For 19 point defects in crystals that contain aluminium, I ran r2SCAN+D3(BJ)-ATM calculations in the unnamed plane-wave code and collected the substitution energy and distance to the site's neighbours in the table below.

```
crystal,crystal structure,defect,substitution energy (eV),mean distance to neighbours (Å)
CaAl2O4,P2_1/m,"Sc-doped, cell of 28 atoms",1.683,2.377
Al6InSb7,R3m,"Hg-doped, cell of 56 atoms",0.893,2.763
MgAl2O4,Cmcm,"H-doped, cell of 70 atoms",8.019,2.000
LaAlO3,R-3c,"W-doped, cell of 40 atoms",6.112,2.048
MgAlInSe4,I-4,"Ge-doped, cell of 56 atoms",2.838,2.530
Al4Bi2O9,Pbam,"Cd-doped, cell of 30 atoms",7.827,2.173
Al4Se3S,P3m1,"Sn-doped, cell of 32 atoms",1.910,2.585
YAl3In2N6,P3m1,"O-doped, cell of 48 atoms",-2.440,2.269
AlAgO2,Pna2_1,"S-doped, cell of 32 atoms",2.648,2.240
LiZrAlPd,F-43m,"Be-doped, cell of 32 atoms",0.800,2.678
Al4SbAsP2,R3m,"Te-doped, cell of 32 atoms",0.226,2.672
TiAl3,Cu3Au type,"Hf-doped, cell of 32 atoms",0.083,2.826
AlAgSeS,R3m,"As-doped, +3% biaxial strain in the (0001) plane, cell of 28 atoms",0.881,2.527
Al3Ga5N8,P3m1,"Si-doped, cell of 48 atoms",0.793,1.773
AlAgS2,P3m1,"Sc-doped, cell of 36 atoms",-2.059,2.550
Al5In2As4P3,R3m,"Sn-doped, cell of 42 atoms",2.775,2.630
AlN,wurtzite,"O-doped, +2.4% biaxial strain in the (0001) plane, cell of 48 atoms",0.554,1.977
V2AlC,P6_3/mmc,"B-doped, cell of 32 atoms",0.827,2.041
Ga3AlAs4,P-4m2,"Ge-doped, +1% biaxial strain in the (001) plane, cell of 32 atoms",1.580,2.514
```

Hf-doped TiAl3 has the largest distance to the site's neighbours in the table at 2.826 Å, and Si-doped Al3Ga5N8 the smallest distance to the site's neighbours at 1.773 Å. There is no clear trend between the distance to the site's neighbours and the substitution energy here. Averaged over the 3 entries that contain nitrogen, the distance to the site's neighbours is 2.006 Å. The remaining crystals average 2.447 Å. All defects here are neutral. Their energies refer to atoms exchanged with the pure elements.